### Table of volume per atom and formation energy for crystals that contain gold

Calculated values (rev-vdW-DF2, VASP 6.6.1) of the volume per atom and formation energy for 11 crystals that contain gold follow. The mean atomic mass column follows directly from each formula.

```
crystal,structure,mean atomic mass (u),volume per atom (Å³),formation energy (eV/atom)
TlAuH4,Cmmm,68,13.3,0.346
YAuO2,P4mm,79,14.1,-1.656
Au2TeO3,Pma2,95,17.0,-0.416
ScAuIN,R3m,96,19.0,-0.627
TlAuO2,P4mm,108,15.5,-0.253
Au3AsSeS2,Cm,116,22.5,0.009
AuGe2SbTe5,P3m1,122,27.6,-0.049
TlAuAsCl,P3m1,128,31.1,-0.141
AuI3,P2_1/c,144,37.8,-0.337
TlAuI4,P2_1/c,151,39.8,-0.515
LuAuSn,P6_3mc,164,22.6,-0.746
```

Crystals with a higher mean atomic mass mostly have a larger volume per atom as well. LuAuSn goes against this: its mean atomic mass is higher than that of TlAuAsCl (164 u against 128 u), yet its volume per atom is smaller (22.6 Å³ against 31.1 Å³). The mean volume per atom is 32.2 Å³ among the 3 crystals that contain iodine and 20.5 Å³ among the rest.